Calculated substitution energy and distance to the site's neighbours for bismuth-doped crystals

This table lists the substitution energy and distance to the site's neighbours of 9 bismuth-doped crystals. All values were calculated with PET-OMat-S in UPET 0.3.1.

| crystal | crystal structure | defect | substitution energy (eV) | mean distance to neighbours (Å) |
|---|---|---|---|---|
| Si3N4 | P31c | Bi-doped, cell of 28 atoms | 7.9 | 2.14 |
| NaYS2 | R-3m | Bi-doped, cell of 28 atoms | 4.5 | 2.83 |
| HfSiC2 | R3m | Bi-doped, +2.25% biaxial strain in the (0001) plane, cell of 28 atoms | 3.5 | 2.28 |
| FeNi3 | Cu3Au type | Bi-doped, cell of 32 atoms | 2.2 | 2.64 |
| Cd2HgTe2S | P3m1 | Bi-doped, cell of 24 atoms | 1.2 | 2.86 |
| SiGe4 | R-3m | Bi-doped, cell of 30 atoms | 1.1 | 2.74 |
| Si7Sn3 | R3m | Bi-doped, cell of 40 atoms | 1.0 | 2.70 |
| Cu2HgSiTe4 | I-42m | Bi-doped, cell of 40 atoms | 0.9 | 3.06 |
| Sr3SnO | Pm-3m | Bi-doped, cell of 35 atoms | -0.2 | 3.71 |

The substitution energy and the distance to the site's neighbours mostly move in opposite directions here. Where the substitution energy is higher, the distance to the site's neighbours is usually smaller. Compare Bi-doped NaYS2 with Bi-doped FeNi3. The substitution energy is 4.5 eV for Bi-doped NaYS2 and 2.2 eV for Bi-doped FeNi3. By the tendency, you would expect the opposite of what we find: the distance to the site's neighbours of Bi-doped NaYS2 is larger, 2.83 Å against 2.64 Å. Bi-doped Cd2HgTe2S and Bi-doped Si7Sn3 are another exception. Bi-doped Cd2HgTe2S has the higher substitution energy (1.2 eV against 1.0 eV). Yet its distance to the site's neighbours is larger: 2.86 Å against 2.70 Å. Each defect is neutral. Its energy is counted for atoms exchanged with the pure elements.